**Computed elastic constant C11 and bulk modulus of selected crystals of space group R3m that contain oxygen**

For 10 crystals of space group R3m that contain oxygen, the elastic constant C11 and bulk modulus were calculated with PET-OMat-S using UPET 0.3.1, and the results are given below.

```
crystal      C11 (GPa)  bulk modulus (GPa)
Sr3VMnO8         107.1                  77
FeSbO3           171.9                  75
ZrHf2Ge2O10      322.8                 227
CrInFeO4         184.8                 144
LuFeNiO4         224.0                 151
LuCoNiO4         194.3                 140
CuPtSeO          124.8                 118
ZnCdO2           140.8                 102
LaCrFeO4         165.0                 128
MgCdCu2O4        159.6                 112
```

- The highest elastic constant C11 belongs to ZrHf2Ge2O10, at 322.8 GPa, while Sr3VMnO8 has the lowest, at 107.1 GPa.
- As a tendency, the bulk modulus increases with the elastic constant C11, so crystals with a higher elastic constant C11 mostly show a higher bulk modulus.
- FeSbO3 and CuPtSeO break the pattern. The elastic constant C11 is 171.9 GPa for FeSbO3 and 124.8 GPa for CuPtSeO, yet the bulk modulus of FeSbO3, 75 GPa, is lower than the 118 GPa of CuPtSeO.